Listed below are 19 crystals of three elements together with their Poisson's ratio, volume per atom, longitudinal speed of sound and transverse speed of sound. All values were obtained from r2SCAN calculations performed in the unnamed plane-wave code.

```json
[
  {"crystal": "VWN2", "structure": "Imm2", "Poisson's ratio": 0.232, "volume per atom (Å³)": 9.4, "longitudinal speed of sound (km/s)": 7.802, "transverse speed of sound (km/s)": 4.6},
  {"crystal": "MgGa2O4", "structure": "R3m", "Poisson's ratio": 0.294, "volume per atom (Å³)": 10.2, "longitudinal speed of sound (km/s)": 7.618, "transverse speed of sound (km/s)": 4.1},
  {"crystal": "GaAlN2", "structure": "Pmn2_1", "Poisson's ratio": 0.249, "volume per atom (Å³)": 10.9, "longitudinal speed of sound (km/s)": 8.799, "transverse speed of sound (km/s)": 5.1},
  {"crystal": "TaNb2C3", "structure": "P-3m1", "Poisson's ratio": 0.220, "volume per atom (Å³)": 11.2, "longitudinal speed of sound (km/s)": 7.854, "transverse speed of sound (km/s)": 4.7},
  {"crystal": "ZrTiC2", "structure": "P-3m1", "Poisson's ratio": 0.211, "volume per atom (Å³)": 11.6, "longitudinal speed of sound (km/s)": 8.983, "transverse speed of sound (km/s)": 5.4},
  {"crystal": "Ge2SnN4", "structure": "I-42d", "Poisson's ratio": 0.288, "volume per atom (Å³)": 12.4, "longitudinal speed of sound (km/s)": 6.646, "transverse speed of sound (km/s)": 3.6},
  {"crystal": "WMoB", "structure": "P3m1", "Poisson's ratio": 0.253, "volume per atom (Å³)": 12.9, "longitudinal speed of sound (km/s)": 6.378, "transverse speed of sound (km/s)": 3.7},
  {"crystal": "Cu2AgRh", "structure": "P4/mmm", "Poisson's ratio": 0.379, "volume per atom (Å³)": 13.4, "longitudinal speed of sound (km/s)": 4.677, "transverse speed of sound (km/s)": 2.1},
  {"crystal": "InCuO2", "structure": "P6_3/mmc", "Poisson's ratio": 0.371, "volume per atom (Å³)": 13.7, "longitudinal speed of sound (km/s)": 5.501, "transverse speed of sound (km/s)": 2.5},
  {"crystal": "V6SnSb", "structure": "Pm-3", "Poisson's ratio": 0.345, "volume per atom (Å³)": 14.9, "longitudinal speed of sound (km/s)": 5.893, "transverse speed of sound (km/s)": 2.9},
  {"crystal": "TiAl10W", "structure": "P312", "Poisson's ratio": 0.234, "volume per atom (Å³)": 15.5, "longitudinal speed of sound (km/s)": 7.067, "transverse speed of sound (km/s)": 4.2},
  {"crystal": "PdPt3Se8", "structure": "R-3", "Poisson's ratio": 0.378, "volume per atom (Å³)": 19.8, "longitudinal speed of sound (km/s)": 4.043, "transverse speed of sound (km/s)": 1.8},
  {"crystal": "GaInP2", "structure": "Cm", "Poisson's ratio": 0.260, "volume per atom (Å³)": 22.9, "longitudinal speed of sound (km/s)": 5.499, "transverse speed of sound (km/s)": 3.1},
  {"crystal": "BaZrS3", "structure": "Pnma", "Poisson's ratio": 0.260, "volume per atom (Å³)": 24.8, "longitudinal speed of sound (km/s)": 4.656, "transverse speed of sound (km/s)": 2.6},
  {"crystal": "ZnHgSe2", "structure": "Cm", "Poisson's ratio": 0.346, "volume per atom (Å³)": 26.0, "longitudinal speed of sound (km/s)": 3.475, "transverse speed of sound (km/s)": 1.7},
  {"crystal": "MgCdTe2", "structure": "P-3m1", "Poisson's ratio": 0.389, "volume per atom (Å³)": 27.4, "longitudinal speed of sound (km/s)": 3.391, "transverse speed of sound (km/s)": 1.4},
  {"crystal": "In4As3P", "structure": "Amm2", "Poisson's ratio": 0.286, "volume per atom (Å³)": 27.8, "longitudinal speed of sound (km/s)": 4.336, "transverse speed of sound (km/s)": 2.4},
  {"crystal": "Mg2Cd3Se5", "structure": "I-4m2", "Poisson's ratio": 0.356, "volume per atom (Å³)": 27.8, "longitudinal speed of sound (km/s)": 3.930, "transverse speed of sound (km/s)": 1.9},
  {"crystal": "RbSnI3", "structure": "cubic perovskite", "Poisson's ratio": 0.296, "volume per atom (Å³)": 47.8, "longitudinal speed of sound (km/s)": 2.643, "transverse speed of sound (km/s)": 1.4}
]
```

Of the crystals listed, RbSnI3 has the largest volume per atom (47.8 Å³) and VWN2 the smallest (9.4 Å³). The volume per atom and the longitudinal speed of sound broadly move in opposite directions: where the volume per atom is larger, the longitudinal speed of sound is usually lower. One case that departs from this is ZrTiC2, whose volume per atom of 11.6 Å³ exceeds the 9.4 Å³ of VWN2, while its longitudinal speed of sound of 8.983 km/s is higher than the 7.802 km/s of VWN2. Separating the 3 crystals that contain nitrogen from the others gives mean values of the volume per atom of 10.9 Å³ and 20.5 Å³, respectively.